Results for crystals with the half-Heusler structure: minimum direct gaps

The table lists the minimum direct gaps of 14 crystals with the half-Heusler structure, calculated with HSE06 in PySCF 2.15.1. Structural relaxation was done separately, with PBEsol, prior to these calculations. The mean atomic mass is given for reference. It comes from the formula, not from the calculations.

```
crystal  minimum direct gap (eV)  mean atomic mass (u)
YPtSb                       1.02                135.25
HfPtSi                      3.00                133.89
TiPtSn                      2.29                120.55
TaFeSb                      2.35                119.52
TiPtGe                      2.62                105.19
ScAuGe                      1.43                104.85
TiPdSn                      1.76                 91.00
ZrCoSb                      2.55                 90.64
NbFeSb                      2.00                 90.17
HfNF                        5.70                 70.50
LiAgSe                      0.53                 64.59
SnNF                        1.30                 50.57
ZrNF                        5.27                 41.41
TiNF                        3.76                 26.96
```

For these crystals, the minimum direct gap is not a useful indicator of the mean atomic mass. Of all entries, HfNF has the largest minimum direct gap (5.70 eV). The smallest belongs to LiAgSe (0.53 eV).